Below you will find 8 crystals that contain zinc. Their lattice thermal conductivity at 300 K, linear thermal expansion coefficient at 300 K and Debye temperature were computed with PBEsol in VASP 6.6.1.

```
crystal                    lattice thermal conductivity at 300 K (W/(m K))  linear thermal expansion at 300 K (×10⁻⁶/K)  elastic Debye temperature (K)
Sr2ZnN2 (I4/mmm)                                                       6.5                                           11                            350
MgZn2S3 (P3m1)                                                        16.6                                            6                            342
Mg3ZnO4 (P-43m)                                                       37.1                                            5                            518
MgZn2TeSe2 (P3m1)                                                      6.5                                            6                            232
RbZnF3 (cubic perovskite)                                              3.0                                           18                            383
Li2Zn2AsP (P-4m2)                                                      5.7                                           16                            440
ZnCdSeS (R3m)                                                         10.4                                            6                            240
MgZnSeS (R3m)                                                         14.1                                            7                            290
```

Among these crystals, Mg3ZnO4 has the highest Debye temperature (518 K) and MgZn2TeSe2 the lowest (232 K). Sorting by linear thermal expansion coefficient at 300 K does not bring any clear order into Debye temperature for this set.